# Maximum shift of a host atom, density of states near the Fermi level, outward shift of the neighbours and defect formation energy of vanadium vacancies, calculated values

The table lists the maximum shift of a host atom, density of states near the Fermi level, outward shift of the neighbours and defect formation energy of 17 vanadium vacancies, calculated with PBEsol in the unnamed code.

| crystal | crystal structure | defect | max. shift of a host atom (Å) | DOS within 0.4 eV of the Fermi level (states/eV per atom) | mean outward shift of neighbours (Å) | defect formation energy (eV) |
|---|---|---|---|---|---|---|
| V15Ru | Pm-3m | V vacancy (site 3 of 4), cell of 31 atoms | 0.120 | 1.366 | -0.119 | 2.8 |
| V4W3 | I4/mmm | V vacancy (site 2 of 2), cell of 34 atoms | 0.080 | 1.025 | -0.064 | 3.5 |
| VNi2 | Immm | V vacancy, cell of 26 atoms | 0.200 | 0.980 | -0.038 | 2.1 |
| Ti2VPt | Heusler | V vacancy, cell of 31 atoms | 0.053 | 0.963 | -0.053 | 0.6 |
| VNiPt | Pmmm | V vacancy (next to 2 Ni, 8 Pt and 2 V), cell of 35 atoms | 0.120 | 0.901 | -0.033 | 2.9 |
| V5P3N | P6_3/mcm | V vacancy (8-fold site), cell of 35 atoms | 0.102 | 0.776 | -0.084 | 0.7 |
| V3Mo5 | Im-3m | V vacancy, cell of 31 atoms | 0.044 | 0.762 | -0.044 | 3.6 |
| VAlCo2 | Heusler | V vacancy, cell of 31 atoms | 0.070 | 0.753 | 0.070 | 2.3 |
| V2C | CdI2 type | V vacancy, +2.25% biaxial strain in the (0001) plane, cell of 26 atoms | 0.063 | 0.744 | 0.050 | 4.0 |
| ZrVP | Pnma | V vacancy, cell of 23 atoms | 0.061 | 0.528 | -0.001 | 2.1 |
| V5Ga2C3 | R-3m | V vacancy (site 3 of 3), cell of 39 atoms | 0.073 | 0.472 | -0.028 | 3.2 |
| VWS4 | – | V vacancy, sheet, cell of 35 atoms | 0.048 | 0.471 | 0.020 | 6.5 |
| Ta3V3B4 | P2/m | V vacancy (6-fold site), cell of 29 atoms | 0.102 | 0.466 | 0.071 | 5.2 |
| TiVSi2Ge2 | F222 | V vacancy, cell of 35 atoms | 0.122 | 0.407 | -0.037 | 2.8 |
| VCoNiSi3 | R3m | V vacancy (4-fold site), cell of 35 atoms | 0.143 | 0.340 | 0.079 | 1.8 |
| VO2 | P4_2/mnm | V vacancy, cell of 23 atoms | 0.298 | 0.325 | 0.117 | 4.7 |
| NbVN2 | P-6 | V vacancy (site 3 of 3), cell of 35 atoms | 0.128 | 0.315 | 0.114 | 4.8 |

The highest density of states near the Fermi level in the set belongs to the V vacancy in V15Ru, at 1.366 states/eV per atom, while the V vacancy in NbVN2 has the lowest density of states near the Fermi level, at 0.315 states/eV per atom. Crystals with a larger outward shift of the neighbours tend to have a lower density of states near the Fermi level. Compared with the V vacancy in TiVSi2Ge2, the V vacancy in VAlCo2 has a larger outward shift of the neighbours (0.070 Å against -0.037 Å) but a higher density of states near the Fermi level (0.753 states/eV per atom against 0.407 states/eV per atom), contrary to the trend. The comparison of the V vacancy in VNi2 with the V vacancy in V5P3N gives another counterexample. Of the two, the V vacancy in VNi2 has the larger outward shift of the neighbours, -0.038 Å against -0.084 Å. Its density of states near the Fermi level, however, is higher than that of the V vacancy in V5P3N, 0.980 states/eV per atom against 0.776 states/eV per atom. Energies are given for neutral defects, with the pure elements as the source and sink of exchanged atoms.